## A table of mean nearest-neighbour distance, density of states near the Fermi level, band gap and work function for films that contain arsenic

Calculated mean nearest-neighbour distance, density of states near the Fermi level, band gap and work function are given for 13 films that contain arsenic, using PBE as implemented in GPAW.

| crystal | crystal structure | film | mean nearest-neighbour distance (Å) | DOS within 0.2 eV of the Fermi level (states/eV per atom) | band gap (eV) | work function (eV) |
|---|---|---|---|---|---|---|
| NiAs(10-10) | NiAs type | 6.3 Å | 2.385 | 0.88 | 0.0 | 4.94 |
| TiInAs2(11-20) | P3m1 | 4.2 Å | 2.684 | 0.74 | 0.0 | 4.78 |
| CuSnAs2(110) | I-42d | 8.2 Å | 2.431 | 0.45 | 0.0 | 4.75 |
| NbVAsP(100) | Imm2 | 6.6 Å | 2.420 | 0.88 | 0.0 | 4.64 |
| Nb2AsP(100) | Imm2 | 5.1 Å | 2.492 | 0.81 | 0.0 | 4.56 |
| InAs(001) | rock salt | 11.5 Å | 2.806 | 0.53 | 0.0 | 4.50 |
| Ni3Sb2As4(111) | – | 10 Å, Sb at the surface | 2.542 | 0.64 | 0.0 | 4.44 |
| Pd2PbAs2(100) | P4/nmm | 4.4 Å | 2.580 | 0.47 | 0.0 | 4.43 |
| LaCo2As2(101) | I4/mmm | 11.4 Å | 2.445 | 0.67 | 0.0 | 4.42 |
| AlGeAsSe(110) | P4/mmm | 16.4 Å | 2.619 | 0.21 | 0.0 | 4.11 |
| YAs(001) | rock salt | 11.7 Å | 2.868 | 0.08 | 0.0 | 3.96 |
| Lu2Al2InAs(010) | Amm2 | 8.4 Å | 2.767 | 0.33 | 0.0 | 3.85 |
| TaMo2As3(001) | – | 10 Å, Ta at the surface | 2.524 | 0.79 | 0.0 | 3.46 |

Mean nearest-neighbour distances range from 2.385 Å for NiAs(10-10) to 2.868 Å for YAs(001). The data show a tendency for mean nearest-neighbour distance to be smaller where density of states near the Fermi level is higher. Compared with CuSnAs2(110), TiInAs2(11-20) has a higher density of states near the Fermi level (0.74 states/eV per atom versus 0.45 states/eV per atom) and yet a larger mean nearest-neighbour distance (2.684 Å versus 2.431 Å). A further exception is InAs(001): its density of states near the Fermi level of 0.53 states/eV per atom is higher than the 0.21 states/eV per atom of AlGeAsSe(110), yet its mean nearest-neighbour distance of 2.806 Å is larger than that of AlGeAsSe(110) (2.619 Å).